## Results for crystals that contain strontium: volume per atom, formation energy and band gap

The table below lists the volume per atom, formation energy and band gap of 10 crystals that contain strontium. All values were calculated with vdW-DF-C09 in SIESTA.

| crystal | structure | volume per atom (Å³) | formation energy (eV/atom) | band gap (eV) |
|---|---|---|---|---|
| Sr4Ca4Ge3Sn | Pm | 30.710 | -0.7717 | 0.38 |
| SrCaSn | Pnma | 33.734 | -0.8133 | 0.25 |
| Sr3SbAs | Pm-3m | 38.139 | -0.9879 | 0.18 |
| Sr2MgWSe6 | I4/m | 24.957 | -1.1068 | 0.00 |
| SrIrO3 | cubic perovskite | 12.285 | -1.9028 | 0.00 |
| SrZrO2 | R3m | 18.585 | -2.6727 | 0.30 |
| Sr3CaZn2W2O12 | P1 | 12.252 | -2.8988 | 3.06 |
| SrPbF4 | P4/nmm | 15.728 | -3.2594 | 3.90 |
| SrHfO3 | P4/mbm | 13.560 | -3.8002 | 3.62 |
| SrHfO3 | I4/mcm | 13.517 | -3.8077 | 4.07 |

At the upper end of the volume per atom values is Sr3SbAs, with 38.139 Å³. At the lower end is Sr3CaZn2W2O12, with 12.252 Å³. The volume per atom and the formation energy mostly move in the same direction. A crystal with a larger volume per atom usually also has a higher formation energy. Comparing SrPbF4 with SrIrO3 shows an exception. The volume per atom of SrPbF4 is larger (15.728 Å³ against 12.285 Å³), while its formation energy is lower (-3.2594 eV/atom against -1.9028 eV/atom). Averaged over the 5 crystals that contain oxygen, the volume per atom is 14.040 Å³, compared with 28.654 Å³ for the rest.